Using VASP 6.6.1 with PBE+D3(BJ), the electronic permittivity and minimum direct gap were calculated for 10 crystals of two elements, and the results are collected in the table below. The crystal structures used here had been relaxed beforehand with a different method, PBEsol. It should be said that the mean atomic mass is taken from the formula and not from the calculations.

\begin{tabular}{lrrrr}
\hline
crystal & structure & mean atomic mass (u) & electronic relative permittivity & minimum direct gap (eV) \\
\hline
AlF3 & R-3c & 21.0 & 1.95 & 7.8 \\
CaF2 & Pmc2\_1 & 26.0 & 2.27 & 6.8 \\
CaF2 & fluorite & 26.0 & 2.29 & 7.7 \\
CsI & rock salt & 129.9 & 2.85 & 4.0 \\
Si3N4 & P6\_3/m & 20.0 & 4.25 & 4.5 \\
Si3N4 & I-43d & 20.0 & 4.66 & 4.3 \\
Si3N4 & Fd-3m & 20.0 & 5.24 & 3.4 \\
SiC & zinc blende & 20.0 & 6.96 & 4.5 \\
SiC & P3m1 & 20.0 & 7.04 & 2.9 \\
ZnTe & zinc blende & 96.5 & 8.86 & 1.3 \\
\hline
\end{tabular}

Among these crystals, the electronic permittivity is highest for ZnTe (8.86) and lowest for AlF3 (1.95). As a rough trend, the electronic permittivity is lower for crystals whose minimum direct gap is larger.

An exception is SiC (zinc blende): its minimum direct gap is larger than that of CsI (4.5 eV against 4.0 eV), yet its electronic permittivity is higher (6.96 against 2.85). For the crystals that contain fluorine, 3 in total, the mean electronic permittivity is 2.17. For the rest it is 5.69.